The table below lists the bulk modulus, density and mean nearest-neighbour distance of 6 crystals with the rock-salt structure. All values were calculated with rVV10 in VASP.

| crystal | bulk modulus (GPa) | density (g/cm³) | mean nearest-neighbour distance (Å) |
|---|---|---|---|
| VC | 294.9 | 5.699 | 2.09 |
| TiC | 246.6 | 4.803 | 2.18 |
| HfC | 234.2 | 12.356 | 2.34 |
| ZrC | 216.1 | 6.433 | 2.37 |
| PbS | 55.1 | 7.229 | 3.01 |
| PbTe | 40.1 | 7.702 | 3.30 |

The order of the crystals by mean nearest-neighbour distance is the reverse of their order by bulk modulus for every crystal in the table. The series TiC 2.18 Å, ZrC 2.37 Å, HfC 2.34 Å changes only one element, which moves down a group of the periodic table. The mean nearest-neighbour distance does not change in a single direction along it. PbTe has the largest mean nearest-neighbour distance in the table (3.30 Å), while the smallest mean nearest-neighbour distance belongs to VC (2.09 Å).